# Table of volume per atom and density for crystals of space group P-3m1

Listed below are the volume per atom and density of 10 crystals of space group P-3m1. All values were calculated with PBE using the unnamed code.

| crystal | volume per atom (Å³) | density (g/cm³) |
|---|---|---|
| Ga3Sb | 22.63 | 6.1 |
| Hf3O2 | 18.22 | 10.3 |
| Y2TaN3 | 13.02 | 8.5 |
| Ba3As2 | 38.49 | 4.8 |
| KI | 46.56 | 3.0 |
| Sn3Se2 | 27.47 | 6.2 |
| As3S2 | 25.21 | 3.8 |
| Ge2Sb2O | 28.38 | 4.7 |
| Hf7N | 20.13 | 13.0 |
| Sb3S5 | 27.70 | 3.9 |

The volume per atom mostly decreases as the density increases. This does not hold for Ba3As2 and As3S2. The density of Ba3As2 is higher, 4.8 g/cm³ against 3.8 g/cm³, while its volume per atom is larger, 38.49 Å³ against 25.21 Å³. The higher density of Ba3As2 despite its larger volume per atom follows from the mean atomic mass, which is 112.4 u for Ba3As2 and only 57.8 u for As3S2. The heavier atoms more than make up for the extra volume. Among the crystals listed, the volume per atom is largest for KI at 46.56 Å³ and smallest for Y2TaN3 at 13.02 Å³.